Work function and surface energy across films with (100) faces that contain copper

The table lists work function and surface energy for 11 films with (100) faces that contain copper. We compute every value with PBEsol, running GPAW.

| crystal | crystal structure | film | work function (eV) | surface energy (J/m²) |
|---|---|---|---|---|
| Co3Cu(100) | I4/mmm | 5.2 Å | 4.9 | 2.6 |
| CoCu2(100) | I4/mmm | 6.1 Å | 4.6 | 2.2 |
| CoCu4(100) | C2/m | 3.7 Å | 4.8 | 2.0 |
| ZrCuSi2(100) | P4/nmm | 3.7 Å | 4.7 | 1.9 |
| LaCu2Si2(100) | I4/mmm | 8.2 Å | 3.9 | 1.6 |
| NiCu3Ag2(100) | C2/m | 15.9 Å | 4.5 | 1.5 |
| AlCuAg(100) | C2/m | 13.1 Å | 4.6 | 1.3 |
| SrMnCuAs2(100) | I-4m2 | 6.0 Å | 3.9 | 1.2 |
| LaCu2Sn2(100) | P4/nmm | 6.7 Å | 4.0 | 1.1 |
| MgCu2O3(100) | Pmmn | 6.0 Å | 4.5 | 1.0 |
| CeCuSb2(100) | P4/nmm | 4.3 Å | 3.9 | 0.9 |

Averaging the work function over the 3 crystals that contain cobalt gives 4.8 eV. Over the remaining crystals it gives 4.2 eV. If we compare any two crystals, the one with the higher surface energy most often has the larger work function as well. Not every pair follows it. LaCu2Si2(100) has a surface energy of 1.6 J/m² and MgCu2O3(100) one of 1.0 J/m², but the work function of LaCu2Si2(100) is 3.9 eV, which is smaller than the 4.5 eV of MgCu2O3(100).